Minimum optical phonon frequency, volume per atom and shear modulus calculated for crystals that contain vanadium

The following table contains minimum optical phonon frequency, volume per atom and shear modulus for 16 crystals that contain vanadium. The values were calculated with MACE 0.3.16 at the MACE-MPA-0 level. The mean atomic mass given in the table is derived from the formula, not from the calculations.

```
crystal,structure,mean atomic mass (u),min. optical phonon at Γ (cm⁻¹),volume per atom (Å³),shear modulus (GPa)
NbVO4,Pmma,34.64,-722,18.7,19.2
ScVSi4,F222,34.71,145,14.2,89.5
Ti3VSi4,Pmmm,38.36,61,14.0,48.9
TiVSi2,P4/mmm,38.74,26,15.0,46.1
K2TaVO6,Fm-3m,40.61,-221,12.3,108.1
Zr2VN3,I4/mmm,45.90,113,11.4,110.2
Nb2V4N3,C2/m,47.96,115,11.7,86.3
V3Mn3Ga2N2,P-4m2,48.51,102,12.0,73.8
VSiGe,Fdd2,50.55,125,13.5,114.2
V7Mn,I4/mmm,51.44,163,12.9,58.6
NbVN,P3m1,52.62,132,12.1,47.3
VSb3N5,Cm,54.03,39,16.2,15.3
Ti2VMn2Zn3,Amm2,56.59,68,14.3,47.7
VZnAs,C2,63.75,66,14.6,33.5
Cs4VBiCl12,R-3m,67.61,17,36.1,4.3
V2TeSe,C2/m,77.11,-48,18.9,29.1
```

The shear modulus ranges from 4.3 GPa for Cs4VBiCl12 to 114.2 GPa for VSiGe. Where the shear modulus is higher, the volume per atom is, as a rule, smaller. An exception is formed by ScVSi4 and NbVN: the shear modulus of ScVSi4 (89.5 GPa) is higher than that of NbVN (47.3 GPa), yet its volume per atom (14.2 Å³) is larger than that of NbVN (12.1 Å³).

Negative numbers in the phonon frequency table are to be understood as imaginary frequencies, which mark the structure as unstable in this form.